### Crystals of space group P-6m2 that contain germanium compared by density and mean nearest-neighbour distance

Here we have 16 crystals of space group P-6m2 that contain germanium. For each one, the density and mean nearest-neighbour distance were calculated with MACE-MPA-0 in MACE.

```
crystal     density (g/cm³)  mean nearest-neighbour distance (Å)
Co2Pt2SiGe             12.5                               2.4643
Mn2CoIrGe2             10.3                               2.4795
Co2Pd2SiGe              9.1                               2.4496
Co4NiGe                 8.9                               2.3342
Ni8SiGe3                8.5                               2.3718
Co2Ni2SiGe              8.3                               2.3313
Co4SiGe                 8.3                               2.3337
BaPtGe                  8.2                               2.8560
Ni4SiGe                 8.1                               2.3472
MgCo4Ge                 7.6                               2.4112
LaGaGe                  6.6                               2.7643
ZrFe6Si5Ge              6.5                               2.4165
GeSn                    5.5                               2.5682
SiGe3                   4.5                               2.4361
KGeAsCl2                2.8                               2.7142
GeSnO4                  2.8                               1.7877
```

Now follow one group down the periodic table: Co2Ni2SiGe 8.3 g/cm³, Co2Pd2SiGe 9.1 g/cm³, Co2Pt2SiGe 12.5 g/cm³. Only one element changes. The density rises at each step. The density and the mean nearest-neighbour distance do not track each other here. Knowing one tells you little about the other. Look at the 7 crystals that contain cobalt. On average their density is 9.3 g/cm³. For the rest it is 5.9 g/cm³. One caveat: these calculations say nothing about whether each crystal can be made. Some are only known on paper.